### Change in volume per atom, substitution energy and distance to the site's neighbours for aluminium-doped crystals that contain tellurium

Below are the change in volume per atom, substitution energy and distance to the site's neighbours of 6 aluminium-doped crystals that contain tellurium. All values were calculated at the PBE level with the unnamed code.

| crystal | crystal structure | defect | change in volume (%) | substitution energy (eV) | mean distance to neighbours (Å) |
|---|---|---|---|---|---|
| Zn3Hg3Te2Se3S | P31m | Al-doped, cell of 36 atoms | 1.178 | 0.3 | 2.541 |
| Cd2TeSe | R3m | Al-doped, cell of 28 atoms | -0.309 | 0.4 | 2.543 |
| CdHgTeSe | P3m1 | Al-doped, cell of 36 atoms | -0.379 | -0.2 | 2.613 |
| ZnHg2Te3 | C2 | Al-doped, cell of 24 atoms | 0.285 | 0.0 | 2.677 |
| Cd2Hg2Te3Se | R3m | Al-doped, cell of 32 atoms | -0.414 | -0.4 | 2.697 |
| Sc2GeTe4 | I-4m2 | Al-doped, cell of 35 atoms | -0.463 | -0.1 | 2.896 |

Of the crystals listed, Al-doped Sc2GeTe4 has the largest distance to the site's neighbours, at 2.896 Å, while Al-doped Zn3Hg3Te2Se3S has the smallest, at 2.541 Å. The distance to the site's neighbours and the change in volume per atom broadly move in opposite directions. Crystals with a larger distance to the site's neighbours mostly have a smaller change in volume per atom. Compare Al-doped ZnHg2Te3 with Al-doped Cd2TeSe. The distance to the site's neighbours is 2.677 Å for Al-doped ZnHg2Te3 and 2.543 Å for Al-doped Cd2TeSe, so it is larger for Al-doped ZnHg2Te3, yet the change in volume per atom of Al-doped ZnHg2Te3, 0.285 %, is larger than the -0.309 % of Al-doped Cd2TeSe. With distances to the site's neighbours of 2.541 Å and 2.543 Å, Al-doped Zn3Hg3Te2Se3S and Al-doped Cd2TeSe hardly differ in this respect, whereas their changes in volume per atom of 1.178 % and -0.309 % do. The defect energies are for neutral defects, with atoms exchanged against the pure elements.